Computed band gaps for a set of crystals that contain sodium

The band gaps in this table belong to 17 crystals that contain sodium and result from calculations with PBEsol in GPAW with local orbitals. The formula alone fixes the mean atomic mass, so this column does not come from the calculations.

```
crystal	mean atomic mass (u)	band gap (eV)
NaZnAs (P4/nmm)	54.43	0.41
KNa3H4S4 (P1)	20.03	2.99
K3NaH4S4 (P1)	22.71	2.92
NaTiAs (P4/nmm)	48.59	0.00
NaInTeSe (C2/m)	86.10	1.15
NaMoO3 (cubic perovskite)	33.39	0.00
NaNbSe2 (P6_3/mmc)	68.46	0.50
NaMoO3 (R-3c)	33.39	0.00
NaMnAs (P4/nmm)	50.95	0.24
NaInTe2 (I4/mcm)	98.25	0.55
NaMgAs (P4/nmm)	40.74	0.93
Na3Bi (P6_3/mmc)	69.49	0.00
Na2HgSiTeSe3 (Cm)	79.90	0.45
NaHS (Pmc2_1)	18.69	3.09
NaAsTeSe (P3m1)	76.12	0.60
NaPTeSe (P3m1)	65.13	0.16
Na2BeSnSe4 (I-42m)	61.20	0.27
```

If you average the band gap over the 3 crystals that contain sulfur, you get 3.00 eV. For the remaining crystals you get 0.38 eV. In this table the band gap does not follow the mean atomic mass in any clear way.

PBEsol tends to underestimate band gaps compared with measurements.